# Calculated mean nearest-neighbour distance and density of states near the Fermi level of crystals that contain cadmium

For 11 crystals that contain cadmium, the mean nearest-neighbour distance and density of states near the Fermi level were calculated with PBEsol using VASP. The results are collected in the following table.

```
crystal	structure	mean nearest-neighbour distance (Å)	DOS within 0.2 eV of the Fermi level (states/eV per atom)
MgZn2CdO4	P4mm	2.03	0.08
MnCdO2	P3m1	2.08	0.13
InCdTeSe	P4/mmm	2.93	0.22
MgCdCu2O4	P4mm	1.99	0.27
BeCdTeSe	R3m	2.63	0.29
InCdAu2Sn	P-6m2	2.79	0.35
CdHg3TeS3	Pmm2	2.72	0.40
CdNi2Si	P6_3/mmc	2.41	0.48
BaGa2CdPd	P4/nmm	2.79	0.65
CdCo3O4	Pm	1.95	0.75
CdCoTe2	R3m	2.55	0.78
```

Comparing the mean nearest-neighbour distance with the density of states near the Fermi level across the table reveals no clear pattern. The largest mean nearest-neighbour distance in the table belongs to InCdTeSe, at 2.93 Å. The smallest belongs to CdCo3O4, at 1.95 Å.